Young's modulus, mean nearest-neighbour distance and longitudinal speed of sound for a set of crystals of space group C2/m

Using MACE-MPA-0+D3(BJ) in MACE 0.3.16, I worked out the Young's modulus, mean nearest-neighbour distance and longitudinal speed of sound for 10 crystals of space group C2/m, and these calculated values make up the table below.

```
crystal     Young's modulus (GPa)  mean nearest-neighbour distance (Å)  longitudinal speed of sound (km/s)
ZrHfSn2S8                      65                                 2.56                                 4.3
Hf2Zn2GeO8                     63                                 1.97                                 3.8
Ce3SnO8                       166                                 2.27                                 6.1
HfTiSn2S8                      75                                 2.49                                 4.6
Sb4Te3S3                       31                                 2.78                                 2.8
Sc4AlInN6                     358                                 2.18                                 8.9
Ca6Si2SO                       64                                 2.52                                 5.9
Al4GeO8                       245                                 1.80                                 8.7
YSc9Ga2N12                    341                                 2.19                                 8.9
LaSc4InN6                     266                                 2.21                                 7.4
```

Crystals whose longitudinal speed of sound is higher mostly turn out to have a higher Young's modulus as well. Ca6Si2SO goes against this. Its longitudinal speed of sound is higher than that of ZrHfSn2S8 (5.9 km/s against 4.3 km/s), yet its Young's modulus is lower (64 GPa against 65 GPa).